Computed bulk modulus, shear modulus, formation energy and mean nearest-neighbour distance of crystals that contain antimony

For 19 crystals that contain antimony, the following table gives the bulk modulus, shear modulus, formation energy and mean nearest-neighbour distance. These values come from calculations with MACE-MPA-0, carried out in MACE 0.3.16.

| crystal | structure | bulk modulus (GPa) | shear modulus (GPa) | formation energy (eV/atom) | mean nearest-neighbour distance (Å) |
|---|---|---|---|---|---|
| Al3B3SbP2N3 | P31m | 101 | 55.0 | −0.55 | 1.793 |
| NbSbO5 | Cc | 113 | 68.0 | −2.08 | 1.936 |
| TaSbO5 | P1 | 182 | 81.2 | −2.22 | 1.948 |
| TiSbO3 | R3m | 95 | 34.6 | −2.14 | 2.017 |
| Ba2GaSbO6 | P4/mmm | 122 | 77.1 | −2.28 | 2.169 |
| Mn3Co3SbAsP | P-6 | 133 | 55.0 | −0.29 | 2.343 |
| Al2SbP | Cm | 70 | 33.1 | −0.35 | 2.451 |
| Ga5SbAs4 | R3m | 56 | 28.4 | −0.29 | 2.499 |
| AlGa4Sb3As2 | Imm2 | 51 | 27.1 | −0.23 | 2.552 |
| Al3InSb3As | R3m | 51 | 23.7 | −0.19 | 2.608 |
| In3SbP2 | P3m1 | 53 | 20.4 | −0.15 | 2.617 |
| MnReSb8 | P1 | 48 | 27.6 | 0.13 | 2.642 |
| Tl9Sb2AsS9 | P3m1 | 12 | 4.8 | −0.34 | 2.676 |
| Al4BiSb3 | Pmm2 | 52 | 22.6 | −0.10 | 2.700 |
| Al2GaIn3Sb6 | P31m | 44 | 20.9 | −0.13 | 2.727 |
| GaIn2Sb3 | Imm2 | 44 | 20.3 | −0.13 | 2.746 |
| GaIn3Sb4 | Pmm2 | 43 | 19.4 | −0.13 | 2.776 |
| Ca3Li3SbAsP | P-6 | 44 | 32.2 | −0.98 | 2.852 |
| BiSb7 | R3m | 35 | 14.5 | 0.00 | 2.944 |

The two ends of the table in formation energy are MnReSb8, with 0.13 eV/atom, and Ba2GaSbO6, with −2.28 eV/atom, the former having the highest formation energy and the latter the lowest formation energy. The table suggests that the shear modulus runs against the formation energy, so that a higher formation energy generally goes along with a lower shear modulus. A counterexample is provided by MnReSb8, whose formation energy of 0.13 eV/atom is higher than the −0.34 eV/atom of Tl9Sb2AsS9, while its shear modulus (27.6 GPa) is nevertheless higher than the 4.8 GPa of Tl9Sb2AsS9.